### Sheets that contain indium: mean nearest-neighbour distance, layer spacing and band gap

Ran 7 sheets that contain indium in the unnamed plane-wave code with PBE+D3(BJ). The table lists the resulting mean nearest-neighbour distance, layer spacing and band gap.

```
crystal,form,mean nearest-neighbour distance (Å),layer spacing (Å),band gap (eV)
ScNb2InSe4S4,2 layers,2.5056,5.87,0.000
Ga3InSe4,3 layers,2.4901,8.08,1.074
InBiSe3,2 layers,2.7987,9.36,0.835
In2Te3,"parallel, Te over a deeper Te",2.9353,9.40,0.000
ScInTe3,3 layers,2.8721,9.96,0.000
In2Bi2As3Br3,2 layers,2.7421,10.00,0.000
ZnIn2S4,2 layers,2.4371,12.33,0.000
```

In2Te3 has the largest mean nearest-neighbour distance in the table, 2.9353 Å. ZnIn2S4 has the smallest, 2.4371 Å. No clear link between mean nearest-neighbour distance and band gap in this table.